The density and mean nearest-neighbour distance reported here for 6 crystals of space group P6_3/mmc that contain aluminium are calculated values. They were obtained with VASP, using rev-vdW-DF2. The mean atomic mass is given for reference and is derived from the chemical formula alone.

```
crystal,mean atomic mass (u),density (g/cm³),mean nearest-neighbour distance (Å)
AlSe,53,3.5,2.4668
Ta2Al3Ni,84,9.5,2.5768
Ta2Al3Rh,91,9.9,2.6165
Ta2Al3Pt,106,11.4,2.6246
Ta2Al3Ir,106,11.5,2.6312
Sc2Al,39,3.1,2.8923
```

Of the crystals listed, Sc2Al has the largest mean nearest-neighbour distance (2.8923 Å) and AlSe the smallest mean nearest-neighbour distance (2.4668 Å). For the crystals in the table, the mean nearest-neighbour distance gives no clear indication of the density.